**Distance to the site's neighbours, substitution energy and change in volume per atom of lead-doped crystals**

The table lists distance to the site's neighbours, substitution energy and change in volume per atom for 13 lead-doped crystals, calculated with PBE+D3(BJ) in VASP.

| crystal | crystal structure | defect | mean distance to neighbours (Å) | substitution energy (eV) | change in volume (%) |
|---|---|---|---|---|---|
| BiSbBr6 | R3 | Pb-doped, cell of 32 atoms | 3.024 | 0.662 | -0.1 |
| LiHO | P4/nmm | Pb-doped, −1% biaxial strain in the (001) plane, cell of 24 atoms | 2.336 | 6.348 | 6.5 |
| SbBr3 | R-3 | Pb-doped, cell of 32 atoms | 3.017 | 0.093 | 0.1 |
| BiSbTe2S | R3m | Pb-doped, cell of 35 atoms | 3.058 | 0.028 | 0.2 |
| Sb4Te5Se | R-3m | Pb-doped, cell of 30 atoms | 3.103 | -0.188 | 0.2 |
| VBiS4 | P-6m2 | Pb-doped, cell of 24 atoms | 2.692 | 0.292 | -4.2 |
| Sb4SeS5 | Cm | Pb-doped, cell of 30 atoms | 2.928 | -0.145 | 0.0 |
| TaBiSe4 | P-6m2 | Pb-doped, −1.5% biaxial strain in the (0001) plane, cell of 24 atoms | 2.913 | 0.190 | 0.6 |
| GaS | P6_3/mmc | Pb-doped, +1% biaxial strain in the (0001) plane, cell of 32 atoms | 2.674 | 2.128 | 0.9 |
| GaIn3Se3S | P3m1 | Pb-doped, +3% biaxial strain in the (0001) plane, cell of 32 atoms | 2.859 | 1.175 | 0.9 |
| InSe | P6_3/mmc | Pb-doped, cell of 32 atoms | 2.864 | 1.145 | 1.1 |
| Al2SeS | P-6m2 | Pb-doped, cell of 32 atoms | 2.924 | 1.905 | -0.3 |
| In2BiSbTe6 | Cm | Pb-doped, cell of 30 atoms | 3.149 | 0.284 | 0.3 |

The substitution energy and the distance to the site's neighbours largely run against each other: a higher substitution energy usually comes with a smaller distance to the site's neighbours. An exception: the substitution energy of Pb-doped Al2SeS is higher than that of Pb-doped VBiS4 (1.905 eV against 0.292 eV), whereas its distance to the site's neighbours is larger (2.924 Å against 2.692 Å). A further deviation concerns Pb-doped In2BiSbTe6 and Pb-doped Sb4SeS5. Although Pb-doped In2BiSbTe6 has the higher substitution energy (0.284 eV, compared with -0.145 eV for Pb-doped Sb4SeS5), its distance to the site's neighbours is larger, at 3.149 Å compared with 2.928 Å for Pb-doped Sb4SeS5. The defects carry no charge, and atoms added or removed are taken from or given to the pure elements.